**Crystals that contain sulfur: longitudinal speed of sound, elastic constant C33, Poisson's ratio and elastic constant C44**

For each of 7 crystals that contain sulfur, the table gives the longitudinal speed of sound, elastic constant C33, Poisson's ratio and elastic constant C44 as calculated with HSE06 in VASP 6.6.1.

\begin{tabular}{lrrrrr}
\hline
crystal & structure & longitudinal speed of sound (km/s) & C33 (GPa) & Poisson's ratio & C44 (GPa) \\
\hline
Ga2SiS & I-42d & 5.7 & 114.35 & 0.2649 & 50.5 \\
GaBiSO6 & P312 & 6.4 & 237.74 & 0.3053 & 80.4 \\
AlAgS2 & P3m1 & 5.3 & 182.27 & 0.3145 & 22.3 \\
InCdPS & R3m & 4.6 & 116.41 & 0.3150 & 23.2 \\
MgS & wurtzite & 6.5 & 86.43 & 0.3428 & 20.1 \\
Cd2SeS & I-42d & 3.9 & 68.98 & 0.3571 & 25.6 \\
AgGaS2 & P3m1 & 4.4 & 175.98 & 0.3887 & 17.9 \\
\hline
\end{tabular}

The Poisson's ratio of AgGaS2 is the highest in the table, at 0.3887, and that of Ga2SiS the lowest, at 0.2649. On the whole, the Poisson's ratio falls as the elastic constant C44 rises. For Cd2SeS and AlAgS2 the order is different: Cd2SeS has the higher elastic constant C44 (25.6 GPa versus 22.3 GPa), while its Poisson's ratio (0.3571) is higher than that of AlAgS2 (0.3145).